**Computed density, mean nearest-neighbour distance and effective hole mass for crystals that contain hafnium**

What follows are the calculated density, mean nearest-neighbour distance and effective hole mass of 11 crystals that contain hafnium. The method was PBE+D3(BJ), and the program was VASP 6.6.1. The mean atomic mass needs no simulation. Each formula determines it.

| crystal | structure | density (g/cm³) | mean nearest-neighbour distance (Å) | mean atomic mass (u) | hole mass (mₑ) |
|---|---|---|---|---|---|
| ZrHfS4 | C2/m | 5.1 | 2.539 | 66 | 0.6 |
| Hf5Se2S8 | P-3m1 | 6.6 | 2.553 | 87 | 0.3 |
| HfAsI | P3m1 | 7.7 | 2.735 | 127 | 1.1 |
| ZrHfSe2S2 | Cm | 5.9 | 2.581 | 82 | 0.3 |
| HfPt2SnS8 | C2/m | 6.5 | 2.429 | 79 | 0.7 |
| Zr2HfSnS8 | Cm | 4.6 | 2.541 | 61 | 0.6 |
| HfS2 | CdI2 type | 6.2 | 2.536 | 81 | 0.7 |
| Hf2SeS3 | Cm | 6.6 | 2.553 | 89 | 0.4 |
| Hf2SnS6 | C2/m | 5.6 | 2.525 | 74 | 0.7 |
| ZrHfSe2S2 | P3m1 | 5.9 | 2.589 | 82 | 0.3 |
| Hf3SeS5 | R3 | 6.5 | 2.548 | 86 | 0.6 |

In most cases, the crystals with the higher mean atomic mass also show the larger mean nearest-neighbour distance. Compare HfPt2SnS8 with Zr2HfSnS8. The mean atomic mass is 79 u for HfPt2SnS8 and 61 u for Zr2HfSnS8. The mean nearest-neighbour distance is 2.429 Å for HfPt2SnS8 and 2.541 Å for Zr2HfSnS8. So HfPt2SnS8 has the higher mean atomic mass but the smaller mean nearest-neighbour distance. The mean nearest-neighbour distance spans a range from 2.429 Å for HfPt2SnS8 to 2.735 Å for HfAsI.